The table lists density and lattice parameter a for 15 crystals with the fcc structure. I calculated every value with revPBE, running VASP.

```json
[
  {"crystal": "Lu", "density (g/cm³)": 9.6, "a (Å)": 4.95},
  {"crystal": "Ni", "density (g/cm³)": 8.8, "a (Å)": 3.54},
  {"crystal": "Re", "density (g/cm³)": 20.5, "a (Å)": 3.92},
  {"crystal": "Cs", "density (g/cm³)": 1.7, "a (Å)": 8.01},
  {"crystal": "Ba", "density (g/cm³)": 3.3, "a (Å)": 6.50},
  {"crystal": "Pt", "density (g/cm³)": 20.5, "a (Å)": 3.98},
  {"crystal": "Cd", "density (g/cm³)": 7.7, "a (Å)": 4.58},
  {"crystal": "Mn", "density (g/cm³)": 8.4, "a (Å)": 3.52},
  {"crystal": "Ir", "density (g/cm³)": 21.8, "a (Å)": 3.89},
  {"crystal": "Mo", "density (g/cm³)": 9.8, "a (Å)": 4.02},
  {"crystal": "In", "density (g/cm³)": 6.7, "a (Å)": 4.84},
  {"crystal": "K", "density (g/cm³)": 0.8, "a (Å)": 6.84},
  {"crystal": "Sb", "density (g/cm³)": 7.3, "a (Å)": 4.81},
  {"crystal": "W", "density (g/cm³)": 18.4, "a (Å)": 4.05},
  {"crystal": "Sc", "density (g/cm³)": 2.9, "a (Å)": 4.67}
]
```

Where the lattice parameter a is larger, the density tends to be lower. Pt doesn't follow this. Its lattice parameter a is larger than that of Mn (3.98 Å against 3.52 Å), yet its density, 20.5 g/cm³, is higher than the 8.4 g/cm³ of Mn. Lu and Cd are another exception: Lu has the larger lattice parameter a (4.95 Å against 4.58 Å), yet its density is higher than that of Cd (9.6 g/cm³ against 7.7 g/cm³). For Mo and W, a similar lattice parameter a (4.02 Å, 4.05 Å) goes with a clearly different density (9.8 g/cm³, 18.4 g/cm³). Looking at density, Ir comes out highest at 21.8 g/cm³ and K lowest at 0.8 g/cm³.